The table below lists change in volume per atom and distance to the site's neighbours for 16 point defects in crystals that contain tungsten, calculated with PBEsol in the unnamed plane-wave code.

```
crystal    crystal structure                                                             defect  change in volume (%)  mean distance to neighbours (Å)
HfTi2WO8                Pmm2                                         In-doped, cell of 24 atoms                 4.638                             2.12
Ta2NbWMo2               Cmm2                                         Hf-doped, cell of 24 atoms                 0.602                             2.80
ZnWO4                   P2/c                                                            6.25% N                 0.553                             2.03
Nb4WMo3               P4/mmm                                         Cr-doped, cell of 32 atoms                -0.666                             2.74
Ni4W                    I4/m                                                             25% Mo                -0.107                             2.52
RuWO5                   Amm2                     5% N, +0.75% biaxial strain in the (100) plane                 0.225                             1.83
TiWPC                    R3m                                         As-doped, cell of 28 atoms                 0.813                             2.61
W                        bcc                                                           6.25% La                 2.843                             2.79
WO3                     Pmmn  Nb-doped, −1% biaxial strain in the (100) plane, cell of 32 atoms                 0.824                             1.96
W2MoSi6                 C2/m                                         Bi-doped, cell of 45 atoms                 2.210                             2.74
Ti2WMoSi4               Pmm2                                         Zr-doped, cell of 32 atoms                 1.519                             2.81
WB2                 P6_3/mmc                                         Mn-doped, cell of 48 atoms                -0.926                             2.29
ReW6                    C2/m                                                            8.33% V                -1.237                             2.69
WSiGe                   I4mm                                                             20% Al                -0.002                             2.66
NbWSi2C4                P3m1                                          N-doped, cell of 32 atoms                -0.576                             2.04
HfWGeC                   R3m                                          N-doped, cell of 28 atoms                -0.216                             2.19
```

The largest distance to the site's neighbours in the table is that of Zr-doped Ti2WMoSi4, at 2.81 Å, and the smallest is that of RuWO5 with 5% N, at 1.83 Å. The change in volume per atom does not follow the distance to the site's neighbours in any evident way here. The mean distance to the site's neighbours is 1.98 Å among the 4 crystals that contain oxygen and 2.57 Å among the remainder.